Computed values for crystals of four elements: minimum direct gap and formation energy

For 11 crystals of four elements, the minimum direct gap and formation energy were calculated with PBE using GPAW, and the results are collected in the following table. The column for mean atomic mass comes from the chemical formula alone and not from the calculations.

```
crystal,structure,mean atomic mass (u),minimum direct gap (eV),formation energy (eV/atom)
AlGaSbP,P3m1,62.36,0.208,-0.29
GeSn2Te2Se,P2_1/m,107.37,0.241,-0.24
Zn4Te2SeS,Pm,78.47,0.375,-0.57
MgZnCdTe3,P3m1,97.48,0.932,-0.59
Sr2Zr2S3O3,Pmmm,50.19,1.106,-2.35
NaAlAsI,Fmmm,62.95,1.356,-0.50
TaPb2BiO6,Amm2,90.03,2.000,-1.67
CdMoSnO6,P312,47.01,2.079,-1.56
HfZn2SnO6,R3,52.40,2.547,-2.04
ScTaPb2O6,Pmm2,73.63,2.753,-2.33
Mg2VAlO6,Cc,22.25,3.027,-2.61
```

The formation energy ranges from −2.61 eV/atom for Mg2VAlO6 to −0.24 eV/atom for GeSn2Te2Se. The formation energy and the minimum direct gap tend to move in opposite directions: most crystals with a higher formation energy have a smaller minimum direct gap. A case that does not fit is that of CdMoSnO6 and Sr2Zr2S3O3. The formation energy is −1.56 eV/atom for CdMoSnO6 and −2.35 eV/atom for Sr2Zr2S3O3, and the minimum direct gap is 2.079 eV and 1.106 eV, so the crystal with the higher formation energy here has the larger minimum direct gap.